The table lists the change in volume per atom and distance to the site's neighbours of 15 point defects in crystals that contain tungsten, all calculated with rev-vdW-DF2 in VASP.

```
crystal     crystal structure                      defect  change in volume (%)  mean distance to neighbours (Å)
WMo3Te7S                 P3m1                    11.1% Bi                 2.975                            3.035
WMo3Te4Se4              P-6m2                      25% Bi                 2.714                            2.957
WMoSe4                   Pmmn                    12.5% Bi                 3.891                            2.920
TaWTe2Se2                P3m1                       25% I                −0.105                            2.850
TaWS4                   P-6m2                    6.25% Sb                 1.878                            2.798
WS2                  P6_3/mmc  Sb-doped, cell of 24 atoms                 2.945                            2.788
WTeSe                   P-6m2                    12.5% Ta                 1.096                            2.777
ZrWSb2Cl2               P-6m2                      25% Se                 1.561                            2.616
WMo3Se8                 P-6m2  Nb-doped, cell of 36 atoms                 0.301                            2.578
NbWSe2S2                P-6m2                    12.5% Cl                −0.634                            2.540
W2Te3Se                  P3m1                    8.33% Cl                −1.563                            2.499
WMoTe4                  P-6m2  Cl-doped, cell of 24 atoms                −1.245                            2.486
WMoS4                   P-6m2  Nb-doped, cell of 24 atoms                 0.251                            2.440
NbW3Se8                  Pmm2                     12.5% P                −1.800                            2.421
WSeO                    P-6m2                      25% Nb                 0.524                            2.123
```

Crystals with a larger change in volume per atom mostly have a larger distance to the site's neighbours as well. Compare ZrWSb2Cl2 with 25% Se and TaWTe2Se2 with 25% I. Although the change in volume per atom of ZrWSb2Cl2 with 25% Se is larger (1.561 % against −0.105 %), its distance to the site's neighbours (2.616 Å) is smaller than the 2.850 Å of TaWTe2Se2 with 25% I. The distance to the site's neighbours ranges from 2.123 Å for WSeO with 25% Nb to 3.035 Å for WMo3Te7S with 11.1% Bi.